For 17 crystals of space group I4/mmm, the table lists density and volume per atom. These are calculated values, obtained with PBE in VASP 6.6.1. I worked out the mean atomic mass from each formula, so it isn't a product of the calculations.

```
crystal,density (g/cm³),volume per atom (Å³),mean atomic mass (u)
Mg5O,2.1,18.10,22.92
Sc3B2N,2.8,16.70,28.42
Ca3H,1.5,34.04,30.31
HfSi2O6,6.7,9.07,36.74
SbS3,4.4,20.61,54.48
Ga3S2,4.4,20.86,54.66
Ti3Se,5.7,16.24,55.64
Ti2WSi4,6.6,14.13,55.99
SiGe2,5.3,18.22,57.78
KCd2P2,4.5,24.27,65.17
TaC2,11.4,9.92,68.32
Si2BiTe2,5.6,30.72,104.07
GaSb2,6.7,25.91,104.41
HfGa2Te3,5.5,35.43,116.79
PtGe,12.6,17.67,133.86
Lu4ZrO,8.6,25.85,134.52
Hf3Te,12.5,22.02,165.77
```

PtGe has the highest density in the table, at 12.6 g/cm³, and Ca3H the lowest, at 1.5 g/cm³. There is a general tendency for the mean atomic mass to be higher where the density is higher. HfSi2O6 has a higher density than KCd2P2 (6.7 g/cm³ against 4.5 g/cm³), but its mean atomic mass, 36.74 u, is lower than that of KCd2P2, 65.17 u. You might expect KCd2P2 to be denser than HfSi2O6, given its heavier atoms. It isn't, because they are spread out more (24.27 Å³ per atom against 9.07 Å³).